Table of maximum zone-centre phonon frequency without LO shift, heat capacity at 300 K and density of states near the Fermi level for crystals with the Heusler structure

The data set covers 7 crystals with the Heusler structure. For each of them the table gives the maximum zone-centre phonon frequency without LO shift, heat capacity at 300 K and density of states near the Fermi level, calculated with PBEsol in Quantum ESPRESSO.

\begin{tabular}{lrrr}
\hline
crystal & max. phonon at Γ, no LO shift (cm⁻¹) & isobaric heat capacity at 300 K (J/(K·mol of atoms)) & DOS within 0.2 eV of the Fermi level (states/eV per atom) \\
\hline
TiAlPd2 & 273 & 25 & 0.85 \\
HfInPd2 & 156 & 25 & 0.58 \\
ScGaPd2 & 238 & 25 & 0.48 \\
ScPd2Sn & 211 & 25 & 0.48 \\
TiInCu2 & 221 & 25 & 0.48 \\
LiIn2Ir & 331 & 24 & 0.36 \\
LiAl2Pt & 431 & 22 & 0.24 \\
\hline
\end{tabular}

On the whole, a higher heat capacity at 300 K goes with a lower maximum zone-centre phonon frequency without LO shift in this table.